### Results for point defects in crystals that contain sulfur: change in volume per atom and distance to the site's neighbours

Using r2SCAN+D3(BJ) in the unnamed plane-wave code, we obtain the change in volume per atom and distance to the site's neighbours of 8 point defects in crystals that contain sulfur. The table below lists the results.

| crystal | crystal structure | defect | change in volume (%) | mean distance to neighbours (Å) |
|---|---|---|---|---|
| Zr3Se4S2 | P-3m1 | N-doped, cell of 36 atoms | −2.018 | 2.079 |
| HfSnSe2S2 | P3m1 | F-doped, cell of 24 atoms | −1.829 | 2.338 |
| TaS2 | R3m | 25% Nb | −0.054 | 2.474 |
| GaS | P6_3/mmc | Bi-doped, cell of 32 atoms | 3.754 | 2.722 |
| Hf2TeSeS2 | P3m1 | Lu-doped, cell of 24 atoms | −0.258 | 2.697 |
| Bi3Te2S | P-3m1 | I-doped, cell of 36 atoms | 2.922 | 3.242 |
| In2Ag2Se3S | C2 | Sb-doped, cell of 32 atoms | 1.906 | 2.727 |
| ZrHfTiS6 | P3m1 | Sb-doped, cell of 36 atoms | 1.077 | 2.827 |

On the whole, the distance to the site's neighbours rises with the change in volume per atom, with some exceptions. An exception is Bi-doped GaS: its change in volume per atom of 3.754 % is larger than that of Sb-doped ZrHfTiS6 (1.077 %), while its distance to the site's neighbours of 2.722 Å is smaller than that of Sb-doped ZrHfTiS6 (2.827 Å). Averaged over the 4 crystals that contain selenium, the change in volume per atom is −0.550 %, compared with 1.925 % for the rest.